**Mean nearest-neighbour distance, minimum optical phonon frequency and density of crystals that contain molybdenum**

Using UPET 0.3.1, the mean nearest-neighbour distance, minimum optical phonon frequency and density were calculated at the PET-MAD-S 1.6 level for 8 crystals that contain molybdenum, and the values are summarised in the following table.

```
crystal            mean nearest-neighbour distance (Å)  min. optical phonon at Γ (cm⁻¹)  density (g/cm³)
VMoS5 (I4mm)                                     2.222                           -71.29              2.4
HfCdMoO6 (P312)                                  1.980                           -39.64              7.0
NbVMo2O8 (P2/m)                                  1.962                            71.01              5.9
TaRe2Mo (P2/m)                                   2.713                            75.28             17.2
MoGeO2 (R-3m)                                    2.101                            94.26              7.1
TaMo5 (P2/m)                                     2.729                           103.09             11.4
WMoSiC (P3m1)                                    2.290                           161.26             10.6
TiTaMo2 (Heusler)                                2.775                           177.40             10.6
```

Crystals with a higher density generally have a larger mean nearest-neighbour distance as well. The comparison of HfCdMoO6 with VMoS5 runs counter to this trend. Although HfCdMoO6 has the higher density of the two (7.0 g/cm³ against 2.4 g/cm³), its mean nearest-neighbour distance is smaller (1.980 Å against 2.222 Å).

Separating the table into the 3 crystals that contain tantalum and the others gives mean densities of 13.1 g/cm³ and 6.6 g/cm³ respectively. The highest density in the table is that of TaRe2Mo (17.2 g/cm³), and the lowest is that of VMoS5 (2.4 g/cm³).

In the table, imaginary phonon frequencies are given as negative values. Their presence shows that the structure is not stable in this form.